The table below lists 15 point defects in crystals that contain aluminium. For each crystal it gives the change in volume per atom, substitution energy and distance to the site's neighbours. All values were calculated with MACE-MPA-0+D3(BJ) in MACE 0.3.16.

| crystal | crystal structure | defect | change in volume (%) | substitution energy (eV) | mean distance to neighbours (Å) |
|---|---|---|---|---|---|
| AlGaInN3 | Cm | Zr-doped, cell of 36 atoms | 0.0 | -2.75 | 2.06 |
| AlGaCu2O4 | P-3m1 | Sn-doped, cell of 32 atoms | 3.0 | 1.77 | 2.07 |
| AlGa5As2N4 | P3m1 | O-doped, cell of 36 atoms | 1.4 | -1.63 | 2.11 |
| Sr3Al2O6 | I4/mmm | S-doped, cell of 44 atoms | 3.5 | 4.50 | 2.20 |
| RbAlF4 | P4/mbm | Cd-doped, cell of 24 atoms | 12.5 | 8.13 | 2.20 |
| AlGaO3 | C2/m | Cd-doped, cell of 30 atoms | 5.2 | 6.59 | 2.24 |
| AlInO3 | R32 | Pb-doped, cell of 40 atoms | 1.1 | 2.58 | 2.26 |
| AlBP2 | P3m1 | Mg-doped, cell of 36 atoms | 0.4 | 0.65 | 2.38 |
| YScAlN3 | P3m1 | S-doped, cell of 24 atoms | 4.1 | 0.96 | 2.46 |
| Al2AsP | R3m | Se-doped, cell of 52 atoms | -0.3 | -0.70 | 2.52 |
| AlAgS2 | P3m1 | Sn-doped, cell of 36 atoms | 2.2 | 1.86 | 2.56 |
| Al2Ru | Fddd | Mn-doped, cell of 48 atoms | -0.1 | 1.28 | 2.60 |
| Al3AsPN | P3m1 | Te-doped, cell of 24 atoms | 3.2 | 1.24 | 2.60 |
| Al2Ga4InSb7 | Cm | Ge-doped, cell of 28 atoms | 0.2 | 0.78 | 2.70 |
| Al2In2AsP3 | Pm | Te-doped, cell of 32 atoms | 1.0 | 0.30 | 2.76 |

There is a tendency in the table. Crystals with a higher substitution energy generally show a larger change in volume per atom. It holds for most crystals, but not necessarily for all. Not every crystal follows this trend. Compare Mn-doped Al2Ru with O-doped AlGa5As2N4. Mn-doped Al2Ru has the higher substitution energy of the two, 1.28 eV against -1.63 eV. Yet its change in volume per atom is smaller, -0.1 % against 1.4 %. Let us start with the substitution energy. Cd-doped RbAlF4 has the highest substitution energy in the table, at 8.13 eV. Zr-doped AlGaInN3 has the lowest, at -2.75 eV. Now split the table into two groups. 4 crystals contain nitrogen. Their mean substitution energy is -0.54 eV. The remaining crystals have a mean substitution energy of 2.52 eV. We treat only neutral defects. The defect energies are given for exchange of atoms with the pure elements.